**Crystals of two elements, with computed minimum direct gaps**

For 9 crystals of two elements, the minimum direct gaps were calculated with r2SCAN, using Quantum ESPRESSO 7.5, and the results are collected in the following table. All structures used here had been relaxed beforehand, with PBE. It should be kept in mind that the mean atomic mass depends only on the formula and is not a computed result.

```
crystal          minimum direct gap (eV)  mean atomic mass (u)
BeF2 (fluorite)                     8.37                  15.7
LiS (P-62m)                         1.77                  19.5
KS (P-62m)                          2.06                  35.6
AgI (rock salt)                     2.86                 117.4
MgS (rock salt)                     4.45                  28.2
ZnS (P3m1)                          2.52                  48.7
YN (WC type)                        0.25                  51.5
ZnS (rock salt)                     2.72                  48.7
HfO2 (P2_1/c)                       4.33                  70.2
```

Of the crystals listed, BeF2 has the largest minimum direct gap (8.37 eV), while YN has the smallest minimum direct gap (0.25 eV). When the mean atomic mass is compared with the minimum direct gap, no consistent pattern is found for these crystals.